Change in volume per atom, gap between filled and empty levels, distance to the site's neighbours and maximum atomic spin moment of point defects in crystals that contain tantalum

The change in volume per atom, gap between filled and empty levels, distance to the site's neighbours and maximum atomic spin moment of 8 point defects in crystals that contain tantalum in this table come from HSE06 calculations in the unnamed plane-wave code.

| crystal | crystal structure | defect | change in volume (%) | gap between filled and empty levels (eV) | mean distance to neighbours (Å) | max. spin moment of an atom (μB) |
|---|---|---|---|---|---|---|
| TaBiO4 | P-1 | Hf-doped, cell of 24 atoms | -0.974 | 0.831 | 2.09 | 0.238 |
| TaGaO4 | P2/c | P-doped, cell of 24 atoms | 6.415 | 1.098 | 2.14 | 0.168 |
| ScTaO4 | P2/c | 25% Hf | 1.724 | 0.368 | 2.08 | 0.383 |
| Li7TaO6 | R3 | Zn-doped, cell of 28 atoms | 4.907 | 1.384 | 2.16 | 0.111 |
| Ta2O5 | Pmmn | 12.5% Mn | -2.125 | 2.033 | 1.88 | 2.631 |
| Ba5Ta4O15 | P-3m1 | Cs-doped, cell of 24 atoms | 1.016 | 0.000 | 2.91 | 0.201 |
| Ta3N5 | Cmcm | Re-doped, cell of 48 atoms | -0.258 | 1.098 | 2.07 | 0.972 |
| LiTaO3 | R3c | 25% Ga | -0.132 | 1.280 | 1.99 | 0.642 |

A smaller distance to the site's neighbours is mostly found in crystals whose maximum atomic spin moment is larger. Compare Cs-doped Ba5Ta4O15 and P-doped TaGaO4: the maximum atomic spin moment is larger for Cs-doped Ba5Ta4O15 (0.201 μB, against 0.168 μB), but the distance to the site's neighbours is larger (2.91 Å, against 2.14 Å). The distance to the site's neighbours is largest for Cs-doped Ba5Ta4O15, at 2.91 Å, and smallest for Ta2O5 with 12.5% Mn, at 1.88 Å.